## Values of formation energies calculated for crystals of four elements

Calculations with PBEsol, carried out in VASP, provided the formation energies of the 13 crystals of four elements given in the table. The mean atomic mass is given for reference and is derived from the chemical formula alone.

| crystal | structure | mean atomic mass (u) | formation energy (eV/atom) |
|---|---|---|---|
| FeCo2NiB2 | Cm | 42.3 | -0.3032 |
| Mg2ZnSe2S | Cmc2_1 | 50.7 | -1.0816 |
| AlInPBr | Pm | 63.2 | -0.2638 |
| HfTiV2O8 | C222 | 38.0 | -2.8667 |
| HfW2SnS8 | C2/m | 76.8 | -0.7566 |
| Co2CuAgSn4 | P2/m | 95.5 | -0.0493 |
| TiMo2SnS8 | C2/m | 51.2 | -0.7316 |
| Li4NbAg3O8 | C2/m | 35.8 | -1.3632 |
| Fe3Ni4Pd3Pt2 | P2/m | 92.6 | -0.0962 |
| Li2NbBiSe6 | P4/m | 79.0 | -0.4254 |
| Cd5Hg3SeS7 | P3m1 | 91.7 | -0.4431 |
| MgCdSn8Se10 | P3m1 | 93.8 | -0.3806 |
| CrW3Mo2N6 | R3 | 73.3 | -0.5292 |

Where the formation energy is higher, the mean atomic mass is mostly higher too. This trend is not followed by FeCo2NiB2 and HfW2SnS8. For FeCo2NiB2, the formation energy is -0.3032 eV/atom and the mean atomic mass is 42.3 u, while for HfW2SnS8 they are -0.7566 eV/atom and 76.8 u. Thus the formation energy of FeCo2NiB2 is higher, but its mean atomic mass is lower. Of the crystals listed, Co2CuAgSn4 has the highest formation energy (-0.0493 eV/atom) and HfTiV2O8 the lowest formation energy (-2.8667 eV/atom).